# Calculated density of states near the Fermi level and maximum atomic spin moment for point defects in crystals that contain magnesium

The table below lists the density of states near the Fermi level and maximum atomic spin moment of 7 point defects in crystals that contain magnesium, all calculated with r2SCAN in the unnamed code. All calculations start from structures relaxed with PBEsol.

\begin{tabular}{lrrrr}
\hline
crystal & crystal structure & defect & DOS within 0.4 eV of the Fermi level (states/eV per atom) & max. spin moment of an atom (μB) \\
\hline
MgMnMo2N4 & P-3m1 & Cd-doped, cell of 32 atoms & 0.277 & 2.7 \\
Mg2Co3Ni3C2 & P-4m2 & Co-on-Mg antisite (next to 4 Co and 8 Ni), cell of 40 atoms & 0.535 & 2.2 \\
Mg3MnZn2O6 & P3m1 & Mg-on-Zn antisite (site 2 of 2), cell of 36 atoms & 0.021 & 4.0 \\
Mg6ZnCrO8 & P4/mmm & Li interstitial, cell of 33 atoms & 0.077 & 3.0 \\
MgTiCo6C2 & P4/mmm & C vacancy, cell of 39 atoms & 0.546 & 1.3 \\
LiMg6MnO8 & P4/mmm & O vacancy (next to 4 Mg and 2 Mn), cell of 31 atoms & 0.025 & 3.4 \\
MgHfFe2Re2 & Pm & Re vacancy (site 3 of 4), cell of 35 atoms & 0.729 & 2.3 \\
\hline
\end{tabular}

The maximum atomic spin moments and densities of states near the Fermi level broadly run against each other: where the maximum atomic spin moment is larger, the density of states near the Fermi level is mostly lower. One departure concerns the Re vacancy in MgHfFe2Re2 and the Co-on-Mg antisite in Mg2Co3Ni3C2. The maximum atomic spin moment is 2.3 μB for the Re vacancy in MgHfFe2Re2 and 2.2 μB for the Co-on-Mg antisite in Mg2Co3Ni3C2, while the density of states near the Fermi level is 0.729 states/eV per atom and 0.535 states/eV per atom respectively, so the density of states near the Fermi level of the Re vacancy in MgHfFe2Re2 is higher despite the larger maximum atomic spin moment. Of the crystals in the table, 3 contain oxygen. Their mean density of states near the Fermi level is 0.041 states/eV per atom, while that of the rest is 0.522 states/eV per atom.